# Results for crystals of the Cu3Au type: lattice parameter a and density

We calculated the lattice parameter a and density of 12 crystals of the Cu3Au type with PET-MAD-S 1.6 in UPET and give the results in the table. Mean atomic masses are given for comparison. They follow from the formula and are not an output of the calculations.

| crystal | a (Å) | density (g/cm³) | mean atomic mass (u) |
|---|---|---|---|
| CdPt3 | 4.009 | 17.981 | 174 |
| VIr3 | 3.814 | 18.791 | 157 |
| V3Ag | 3.867 | 7.488 | 65 |
| Ti3Sn | 4.158 | 6.058 | 66 |
| LiIn3 | 4.502 | 6.394 | 88 |
| Nb3Ge | 4.098 | 8.480 | 88 |
| Pd3Pt | 3.914 | 14.239 | 129 |
| ZnPt3 | 3.895 | 18.283 | 163 |
| LaPb3 | 4.949 | 10.421 | 190 |
| InPd3 | 4.000 | 11.267 | 109 |
| HgPt3 | 4.040 | 19.794 | 196 |
| Nb3Ga | 4.088 | 8.469 | 87 |

No crystal here has a density above that of HgPt3, which is 19.794 g/cm³, and none has one below that of Ti3Sn, which is 6.058 g/cm³. The density and the mean atomic mass tend to go together. A higher density usually comes with a higher mean atomic mass.

This does not hold for VIr3 against LaPb3. With 18.791 g/cm³ its density is higher than the 10.421 g/cm³ of LaPb3, but its mean atomic mass is lower: 157 u compared with 190 u. Although LaPb3 has heavier atoms than VIr3, it is the less dense crystal. Each atom in LaPb3 occupies 30.30 Å³, while in VIr3 it occupies 13.86 Å³. With density equal to mean atomic mass divided by volume per atom, that accounts for the result. Split by whether they contain platinum, the crystals give mean densities of 17.574 g/cm³ (the 4 that do) and 9.671 g/cm³ (the rest).